Calculations with PBE+D3 in CP2K 2026.2 give the band gap, ionisation energy and electron affinity listed below for 8 films with (10-10) faces. The crystal structures had been relaxed with PBEsol before these calculations.

```
crystal            crystal structure                     film  band gap (eV)  ionisation energy (eV)  electron affinity (eV)
CaMg3Zn2O6(10-10)                  –  10 Å, Ca at the surface            0.6                     2.9                     2.3
In3BiSb2(10-10)                    –  12 Å, Bi at the surface            0.4                     4.1                     3.6
InSb(10-10)                        –  12 Å, Sb at the surface            0.6                     4.5                     3.9
In3Sb2As(10-10)                    –  12 Å, As at the surface            0.6                     4.7                     4.1
In3Sb2P(10-10)                     –   12 Å, P at the surface            0.4                     4.9                     4.5
Al5GaN6(10-10)                  P31m                    4.7 Å            1.9                     5.4                     3.5
AlN(10-10)                  wurtzite                    8.1 Å            2.6                     5.6                     3.1
MgZn5O6(10-10)                  P31m                    4.9 Å            2.0                     6.2                     4.3
```

Separating the 4 crystals that contain indium from the rest gives a mean band gap of 0.5 eV for the former and 1.8 eV for the latter. The table shows a tendency for the ionisation energy to be higher in crystals whose band gap is larger. An exception is found in CaMg3Zn2O6(10-10) and In3Sb2P(10-10): although the band gap of CaMg3Zn2O6(10-10) is larger (0.6 eV against 0.4 eV), its ionisation energy is lower than that of In3Sb2P(10-10) (2.9 eV against 4.9 eV).